# Crystals of space group P6_3/mmc: Fermi velocity, density and volume per atom

The table lists the Fermi velocity, density and volume per atom of 7 crystals of space group P6_3/mmc, calculated with PBEsol in SIESTA. Unlike the other columns, the mean atomic mass follows directly from the formula.

| crystal | mean Fermi velocity (×10⁵ m/s) | density (g/cm³) | volume per atom (Å³) | mean atomic mass (u) |
|---|---|---|---|---|
| KS | 0.743 | 1.48 | 39.9 | 36 |
| AlP | 4.308 | 2.45 | 19.6 | 29 |
| AsTe | 5.544 | 5.28 | 31.8 | 101 |
| Pd | 2.334 | 12.12 | 14.6 | 106 |
| Rh | 4.163 | 12.56 | 13.6 | 103 |
| Au | 13.396 | 18.91 | 17.3 | 197 |
| Re | 5.422 | 21.21 | 14.6 | 186 |

Across the table, volume per atom and density mostly move in opposite directions, a larger volume per atom usually meaning a lower density. Compare Au and Pd: Au has the larger volume per atom, 17.3 Å³ against 14.6 Å³, yet its density of 18.91 g/cm³ is higher than the 12.12 g/cm³ found for Pd. Although the atoms of Au take up more room than those of Pd, Au is denser, because its mean atomic mass is higher: 197 u against 106 u. Of all entries, KS has the largest volume per atom, at 39.9 Å³, and Rh the smallest, at 13.6 Å³.